Calculated substitution energy and density of states near the Fermi level for point defects in crystals that contain tellurium

Below are 8 point defects in crystals that contain tellurium. For each, substitution energy and density of states near the Fermi level were computed with PBEsol in Quantum ESPRESSO.

```
crystal   crystal structure                                                                defect  substitution energy (eV)  DOS within 0.4 eV of the Fermi level (states/eV per atom)
Hg2TeS                  R3m                                            In-doped, cell of 28 atoms                      -0.6                                                       0.10
Cu3PTe4               I-42m                                            Cd-doped, cell of 32 atoms                      -0.2                                                       0.31
InAuTe2                P3m1                                            Zr-doped, cell of 36 atoms                      -0.2                                                       0.29
PdTe2             CdI2 type  Br-doped, +0.8% biaxial strain in the (0001) plane, cell of 27 atoms                       0.1                                                       0.46
Cu4Te3Se              P-6m2                                            As-doped, cell of 32 atoms                       0.1                                                       0.47
PdTeSe                 P3m1                                             I-doped, cell of 27 atoms                       0.4                                                       0.46
RhTe2                  Pa-3                                             I-doped, cell of 24 atoms                       0.4                                                       0.62
GeSb2Te4               R-3m                                             P-doped, cell of 28 atoms                       0.8                                                       0.46
```

Where the substitution energy is higher, the density of states near the Fermi level is mostly higher too. I-doped PdTeSe breaks the tendency. With 0.4 eV, its substitution energy is higher than the 0.1 eV of As-doped Cu4Te3Se. Its density of states near the Fermi level of 0.46 states/eV per atom is lower than the 0.47 states/eV per atom of As-doped Cu4Te3Se. The defects are neutral. Their energies are for atoms exchanged with the pure elements.